### Density, band gap and mean nearest-neighbour distance of crystals of space group I-42d

Using VASP with MS2, density, band gap and mean nearest-neighbour distance were calculated for 6 crystals of space group I-42d. The table gives the results.

| crystal | density (g/cm³) | band gap (eV) | mean nearest-neighbour distance (Å) |
|---|---|---|---|
| SnPb3 | 10.3 | 0.00 | 3.1085 |
| Sn3Pb | 8.4 | 0.00 | 3.0174 |
| AlAgSe2 | 5.0 | 1.67 | 2.4562 |
| SnS2 | 3.5 | 2.43 | 2.4073 |
| AlAgS2 | 3.9 | 2.37 | 2.3291 |
| GeS2 | 3.1 | 3.22 | 2.2168 |

Of all entries, SnPb3 has the highest density (10.3 g/cm³) and GeS2 the lowest (3.1 g/cm³). In general, the density falls as the band gap rises, with a few departures. Mean density: 3.5 g/cm³ for the 3 crystals that contain sulfur, 7.9 g/cm³ for all others.